Each row of the table corresponds to one of 6 single layers that contain selenium and gives its band gap and electron affinity. The values were calculated with revPBE+D3(BJ) using CP2K 2026.2. The geometries come from an earlier relaxation with PBE+D3(BJ) and were kept as they were for the present calculations.

```
crystal	band gap (eV)	electron affinity (eV)
BiSb3Te4Se2	0.8	4.201
GaSe	2.1	3.679
BiSbSe3	0.9	4.693
GeSnSe4	0.3	5.512
In6Te2Se3S	1.6	4.098
GeAsSe	1.9	3.619
```

Across the table, crystals with a larger electron affinity tend to have a smaller band gap, although the trend is not strict. An example that runs the other way is GaSe, whose electron affinity of 3.679 eV is larger than the 3.619 eV of GeAsSe, while its band gap, 2.1 eV, is larger than the 1.9 eV found for GeAsSe. Of all entries, GeSnSe4 has the largest electron affinity, at 5.512 eV, while GeAsSe has the smallest electron affinity, at 3.619 eV.